The table below lists the Fermi velocity, density of states near the Fermi level and mean nearest-neighbour distance of 16 crystals that contain molybdenum, all calculated with PBEsol in GPAW.

\begin{tabular}{lrrrr}
\hline
crystal & structure & mean Fermi velocity (×10⁵ m/s) & DOS within 0.2 eV of the Fermi level (states/eV per atom) & mean nearest-neighbour distance (Å) \\
\hline
CrMoN2 & P-3m1 & 4.539 & 0.65 & 2.0533 \\
Pt2Mo & Immm & 5.320 & 0.61 & 2.7152 \\
W3Mo & Cmmm & 7.505 & 0.50 & 2.7237 \\
TaMo & P4/nmm & 7.290 & 0.59 & 2.7455 \\
HfMoC2 & P4/mmm & 6.598 & 0.40 & 2.2216 \\
NbMoAs2 & Pmm2 & 4.003 & 0.43 & 2.5634 \\
NbMoN2 & P-3m1 & 6.078 & 0.39 & 2.1756 \\
TiAlMo2 & Heusler & 2.999 & 1.50 & 2.6981 \\
TaWMo & P3m1 & 7.492 & 0.46 & 2.7418 \\
MoP & zinc blende & 2.601 & 1.05 & 2.3220 \\
Cd3Mo & Cu3Au type & 2.731 & 0.57 & 2.9440 \\
W3Mo & Fm-3m & 5.271 & 0.52 & 2.7262 \\
RhIr2Mo & P3m1 & 4.451 & 0.90 & 2.6870 \\
WMoSi2 & P-3m1 & 3.392 & 0.48 & 2.5032 \\
MoSnPbC & Pmm2 & 3.810 & 0.59 & 2.2892 \\
NbMoAs2 & P-6m2 & 3.774 & 0.71 & 2.5940 \\
\hline
\end{tabular}

Mean nearest-neighbour distance and Fermi velocity do not appear to be connected in any clear way across these crystals. Pt2Mo and TaWMo have almost the same mean nearest-neighbour distance (2.7152 Å and 2.7418 Å), yet their values of Fermi velocity differ clearly: 5.320 ×10⁵ m/s against 7.492 ×10⁵ m/s.